## Table of band gap and formation energy for crystals of space group Imm2 that contain oxygen

So far I have finished 14 crystals of space group Imm2 that contain oxygen. The table shows their band gap and formation energy, all calculated with r2SCAN in the unnamed code.

| crystal | band gap (eV) | formation energy (eV/atom) |
|---|---|---|
| MgZn4S3O2 | 1.34 | −1.3539 |
| Mg2CdWO6 | 2.17 | −2.1671 |
| Sr2CdWO6 | 3.40 | −2.5665 |
| ZrSiGeSnO8 | 2.76 | −2.4286 |
| Mg2Zn3O5 | 2.13 | −2.1128 |
| SrHfAl2O6 | 4.61 | −3.3343 |
| MgZn2O3 | 1.99 | −2.0323 |
| TaNbVWO8 | 0.00 | −2.5900 |
| TiSiGeSnO8 | 2.33 | −2.3859 |
| Mg2Zn2SiSnO8 | 2.62 | −2.2936 |
| Cu2SnO3 | 0.00 | −0.8471 |
| CuSiO3 | 0.00 | −1.8747 |
| Mg2Cd2SiSnO8 | 2.02 | −2.1541 |
| HfSiGeSnO8 | 2.76 | −2.4546 |

Broadly, a crystal with a larger band gap has a lower formation energy in these results. I note an exception in Mg2CdWO6 compared with TaNbVWO8: its band gap is larger (2.17 eV versus 0.00 eV), while its formation energy is higher (−2.1671 eV/atom versus −2.5900 eV/atom). Calculations of this kind do not show whether all of these crystals can be made, and some of them exist only on paper.